The table lists the density of states near the Fermi level, defect formation energy and maximum shift of a host atom of 13 point defects in crystals that contain gold, which we calculate with PBE in Quantum ESPRESSO.

\begin{tabular}{lrrrrr}
\hline
crystal & crystal structure & defect & DOS within 0.4 eV of the Fermi level (states/eV per atom) & defect formation energy (eV) & max. shift of a host atom (Å) \\
\hline
LaAl3Au & I4mm & La interstitial, cell of 26 atoms & 0.38 & 4.97 & 0.81 \\
TiAu & P4/nmm & B interstitial, cell of 33 atoms & 0.61 & 1.18 & 0.40 \\
Li2AuGe & F-43m & Li vacancy (next to 4 Ge and 4 Li), cell of 31 atoms & 0.27 & 0.92 & 0.24 \\
ScAuGe & P6\_3mc & Ge-on-Au antisite, cell of 36 atoms & 0.36 & 1.88 & 0.20 \\
Au5Sn & R32 & Au vacancy (next to 9 Au and 3 Sn), cell of 23 atoms & 0.30 & 0.20 & 0.11 \\
ZnAu & CsCl type & Au vacancy, cell of 31 atoms & 0.25 & 0.48 & 0.08 \\
Sr2AgAuP2 & P-6m2 & P-on-Ag antisite, cell of 24 atoms & 0.13 & 0.78 & 0.08 \\
Au & bcc & H interstitial, cell of 33 atoms & 0.28 & 0.89 & 0.08 \\
LaAu2 & Imma & H interstitial, cell of 25 atoms & 0.69 & 0.18 & 0.08 \\
LiZn2Au & Heusler & Au-on-Li antisite, cell of 32 atoms & 0.27 & 0.81 & 0.07 \\
ScAu3 & P6\_3/mmc & Au-on-Sc antisite, cell of 24 atoms & 0.48 & 0.02 & 0.06 \\
MnAuSn & half-Heusler & Mn vacancy, cell of 23 atoms & 0.40 & 0.42 & 0.03 \\
MgAu & CsCl type & Au vacancy, cell of 31 atoms & 0.29 & -0.07 & 0.03 \\
\hline
\end{tabular}

Crystals with a larger maximum shift of a host atom tend to have a higher defect formation energy as well, although the trend is not strict. The tendency does not hold for the Au vacancy in Au5Sn and the Au-on-Li antisite in LiZn2Au. With a maximum shift of a host atom of 0.11 Å, the Au vacancy in Au5Sn exceeds the Au-on-Li antisite in LiZn2Au (0.07 Å) in this respect, but its defect formation energy of 0.20 eV is lower than that of the Au-on-Li antisite in LiZn2Au, which is 0.81 eV. The H interstitial in LaAu2 and the Mn vacancy in MnAuSn form a further counterexample. Although the H interstitial in LaAu2 has the larger maximum shift of a host atom (0.08 Å versus 0.03 Å), it has a lower defect formation energy, with 0.18 eV against 0.42 eV for the Mn vacancy in MnAuSn. All defects are neutral, and their energies refer to atoms exchanged with the pure elements.